# Ionisation energy, electron affinity and band gap for films that contain oxygen

This table holds calculated ionisation energy, electron affinity and band gap of 10 films that contain oxygen. Method: PBE+D3(BJ), program: GPAW. Atomic positions and cells were first relaxed with PBE.

| crystal | crystal structure | film | ionisation energy (eV) | electron affinity (eV) | band gap (eV) |
|---|---|---|---|---|---|
| SnO2(100) | rutile | 9.7 Å | 7.78 | 6.46 | 1.32 |
| GeSnO4(010) | P2_12_12 | 5.1 Å | 7.20 | 6.46 | 0.74 |
| SiGeN2O(010) | Cc | 11.4 Å | 6.41 | 4.03 | 2.38 |
| SiGeO4(110) | C222_1 | 10.2 Å | 8.32 | 4.36 | 3.96 |
| SnSiO4(010) | Cmmm | 13.0 Å | 7.15 | 5.87 | 1.29 |
| Ge2N2O(010) | Cmc2_1 | 5.8 Å | 6.25 | 4.64 | 1.61 |
| BAsO4(100) | I-4 | 6.9 Å | 7.04 | 3.70 | 3.34 |
| GeO2(001) | rutile | 5.8 Å | 8.06 | 5.82 | 2.24 |
| ZnCdO2(11-20) | P3m1 | 6.9 Å | 5.85 | 4.92 | 0.93 |
| Al2O3(010) | Pnnm | 19.4 Å | 7.39 | 4.18 | 3.21 |

Split by whether they contain tin, the crystals give mean electron affinity values of 6.26 eV (3 crystals) and 4.52 eV (the rest). A smaller band gap is mostly found in crystals whose electron affinity is larger. SnO2(100) does not fit this trend. Its electron affinity is larger than that of ZnCdO2(11-20) (6.46 eV against 4.92 eV), yet its band gap is larger (1.32 eV against 0.93 eV).